Calculated values of effective electron masses are tabulated for 6 crystals of space group Pnma. The method is PBEsol and the program CP2K 2026.2. The mean atomic mass column is obtained from the formula, not from the calculations.

| crystal | mean atomic mass (u) | electron mass (mₑ) |
|---|---|---|
| CsBaBr3 | 102.0 | 0.33 |
| HfO2 | 70.2 | 0.61 |
| ZrO2 | 41.1 | 0.73 |
| BaCl2 | 69.4 | 0.97 |
| SiO2 | 20.0 | 0.97 |
| TiO2 | 26.6 | 1.91 |

Crystals with a larger effective electron mass mostly have a lower mean atomic mass. The tendency does not hold for BaCl2 and ZrO2. Although BaCl2 has the larger effective electron mass of the two (0.97 mₑ, 0.73 mₑ), its mean atomic mass of 69.4 u is higher than the 41.1 u of ZrO2. Of all the entries, TiO2 has the largest effective electron mass, at 1.91 mₑ. The smallest is that of CsBaBr3, at 0.33 mₑ. The effective electron mass decreases steadily down the group in TiO2 1.91 mₑ, ZrO2 0.73 mₑ, HfO2 0.61 mₑ.